Crystals of 5 elements compared by volume per atom and effective electron mass

For this exercise we calculated the volume per atom and effective electron mass of 13 crystals of 5 elements with PW91, using SIESTA, and collected the results in the table.

<table>
<tr><th>crystal</th><th>volume per atom (Å³)</th><th>electron mass (mₑ)</th></tr>
<tr><td>BaSrH3NO6 (P-6)</td><td>12.508</td><td>3.1</td></tr>
<tr><td>Rb2Ti2Au2PN3 (Fmm2)</td><td>24.610</td><td>0.7</td></tr>
<tr><td>MgGa3InCdO8 (R3m)</td><td>12.172</td><td>0.2</td></tr>
<tr><td>Cs2HgPdI3Cl3 (Fmm2)</td><td>38.057</td><td>1.0</td></tr>
<tr><td>KScHfSnO6 (Pm)</td><td>14.181</td><td>0.5</td></tr>
<tr><td>BaSrHfTiO6 (F-43m)</td><td>13.571</td><td>0.6</td></tr>
<tr><td>Al2GaInAsP3 (Cm)</td><td>23.151</td><td>0.1</td></tr>
<tr><td>ZnBe2Cd4HgSe8 (Cm)</td><td>25.688</td><td>0.1</td></tr>
<tr><td>ZnHgSeSO8 (Pm)</td><td>12.892</td><td>0.4</td></tr>
<tr><td>Cs2SnPbBr3Cl3 (Pm)</td><td>36.916</td><td>0.2</td></tr>
<tr><td>Sr3ZrHfSnO9 (Amm2)</td><td>14.317</td><td>0.5</td></tr>
<tr><td>Cs2HgPdI5Cl (Fmm2)</td><td>41.684</td><td>0.4</td></tr>
<tr><td>Cs2HgPdICl5 (I4mm)</td><td>33.548</td><td>0.7</td></tr>
</table>

Averaged over the 3 crystals that contain strontium, the effective electron mass is 1.4 mₑ. For the remaining crystals the average is 0.4 mₑ. In this table the volume per atom and the effective electron mass show no clear relation to each other.